**Volume per atom, density and formation energy of selected crystals of four elements**

Using SevenNet at the SevenNet-l3i5 level, the volume per atom, density and formation energy were obtained for 16 crystals of four elements. They are listed below. The mean atomic mass needs no calculation beyond the formula itself.

```
crystal       structure  volume per atom (Å³)  mean atomic mass (u)  density (g/cm³)  formation energy (eV/atom)
MgZnGe2O4          P3m1                  14.6                    37            4.263                       -1.33
YSc2In2N5          Cmmm                  12.9                    48            6.178                       -0.96
YAl2InO6            R32                  10.4                    35            5.673                       -2.73
NaTi2BiO6         Fm-3m                  11.8                    42            5.963                       -2.33
Ge2As2Te4S           Cm                  27.9                    93            5.531                       -0.04
Sc2CuSiN4         P-6m2                  11.4                    30            4.313                       -0.76
KYTi2O6            Amm2                  12.2                    32            4.369                       -2.99
MgTiGaIr          F-43m                  15.0                    84            9.253                       -0.48
Cs2TlBiBr6        Fm-3m                  44.3                   116            4.340                       -1.32
TaSi3Ge2C2           Pm                  15.7                    54            5.748                        0.12
CoNiSiGe           Pmm2                  12.3                    55            7.361                       -0.31
VCo2Ni2Si3           Pm                  11.6                    46            6.608                       -0.44
HfTiPb2O6           R3m                  13.7                    74            8.958                       -2.43
LaCuSO           P4/nmm                  17.0                    63            6.119                       -2.07
Na2Ge2Br3Cl3      P-4m2                  30.8                    54            2.896                       -1.02
LiLaSn2O6         I-42m                  13.1                    48            6.087                       -2.06
```

On the whole, the volume per atom is larger where the mean atomic mass is higher. MgTiGaIr and Na2Ge2Br3Cl3 go against this: MgTiGaIr has the higher mean atomic mass (84 u against 54 u), yet its volume per atom is smaller (15.0 Å³ against 30.8 Å³).

The tendency also fails for CoNiSiGe and MgZnGe2O4. Although CoNiSiGe has the higher mean atomic mass of the two (55 u, against 37 u for MgZnGe2O4), its volume per atom is smaller: 12.3 Å³ as opposed to 14.6 Å³. The largest volume per atom belongs to Cs2TlBiBr6 (44.3 Å³) and the smallest to YAl2InO6 (10.4 Å³).